**Formation energy and density of states near the Fermi level of crystals of two elements**

The table below lists formation energy and density of states near the Fermi level for 15 crystals of two elements, all calculated with AM05 in VASP.

| crystal | structure | formation energy (eV/atom) | DOS within 0.2 eV of the Fermi level (states/eV per atom) |
|---|---|---|---|
| V3Pd | Cu3Au type | 0.0132 | 1.6 |
| TiAl | CsCl type | -0.2779 | 1.2 |
| ThIr2 | cubic Laves | -0.8001 | 1.0 |
| TiMo3 | Cmmm | -0.0680 | 0.9 |
| Nb3W5 | R32 | 0.0795 | 0.8 |
| TaMo3 | Pm-3n | 0.0806 | 0.8 |
| AuPd | R-3m | -0.0633 | 0.7 |
| NiC | rock salt | 1.0368 | 0.6 |
| TaC | P-62m | -0.1149 | 0.6 |
| Li3Sb | P4/mmm | -0.4351 | 0.5 |
| AgSn3 | I4/mmm | 0.0636 | 0.5 |
| MgCu | CsCl type | -0.0451 | 0.3 |
| In2Ir | P4/mmm | -0.1015 | 0.3 |
| Al2Au | CdI2 type | -0.2236 | 0.3 |
| Al2Ir | P-62m | -0.7437 | 0.2 |

Formation energy and density of states near the Fermi level show no clear relation here. For Al2Ir the density of states near the Fermi level is 0.2 states/eV per atom, the lowest in the set, whereas V3Pd reaches 1.6 states/eV per atom, the highest.